For 12 crystals of three elements, I calculated Fermi velocities with r2SCAN in GPAW, and the table collects them. All calculations start from structures already relaxed with PBE. Mean atomic mass in the table comes from the formula, not from the calculations.

```
crystal  structure  mean atomic mass (u)  mean Fermi velocity (×10⁵ m/s)
Al2NiCu       P4mm                  44.1                             6.9
GeSn2C        Pmm2                  80.5                             6.6
TiTaGe2       Pmm2                  93.5                             6.4
ZrWGe2        Immm                 105.1                             6.2
AlSbP2       P-4m2                  52.7                             5.2
Si2GeC        P3m1                  35.2                             4.9
HfMoN2       P-3m1                  75.6                             3.9
TiNbCu2       Pmm2                  67.0                             3.9
TaSiC2        P3m1                  58.3                             3.3
Ta2SiC        Pmm2                 100.5                             3.3
Mn2WSn     Heusler                 103.1                             3.0
NbSiC2        P3m1                  36.3                             2.9
```

No clear trend links Fermi velocity to mean atomic mass in this set.